# Films with (001) faces that contain iron: density of states near the Fermi level and maximum atomic spin moment

Using FLEUR MaX-R8.1 with PBEsol, we calculated the density of states near the Fermi level and maximum atomic spin moment of 9 films with (001) faces that contain iron. The results are tabulated here. Prior to these calculations, the geometries were relaxed using PBE.

| crystal | crystal structure | film | DOS within 0.2 eV of the Fermi level (states/eV per atom) | max. spin moment of an atom (μB) |
|---|---|---|---|---|
| Nb5Fe2(001) | – | 12 Å, Fe at the surface | 1.45 | 2.237 |
| Mn2Fe5(001) | – | 10 Å, Mn at the surface | 1.06 | 3.534 |
| Fe(001) | bcc | 5.7 Å | 1.42 | 2.938 |
| Fe2Ni3(001) | – | 13 Å, Ni at the surface | 0.98 | 2.730 |
| FeReMo(001) | – | 13 Å, Re at the surface | 1.01 | 2.278 |
| FeMo2(001) | – | 13 Å, Mo at the surface | 0.91 | 2.233 |
| Fe3Co2(001) | – | 7 Å, Co at the surface | 1.02 | 2.566 |
| FeNiCu3(001) | – | 11 Å, Fe at the surface | 0.74 | 2.896 |
| Mn2Fe3(001) | – | 7 Å, Mn at the surface | 1.07 | 3.451 |

Densities of states near the Fermi level range from 0.74 states/eV per atom for FeNiCu3(001) to 1.45 states/eV per atom for Nb5Fe2(001). We see no systematic dependence of maximum atomic spin moment on density of states near the Fermi level here.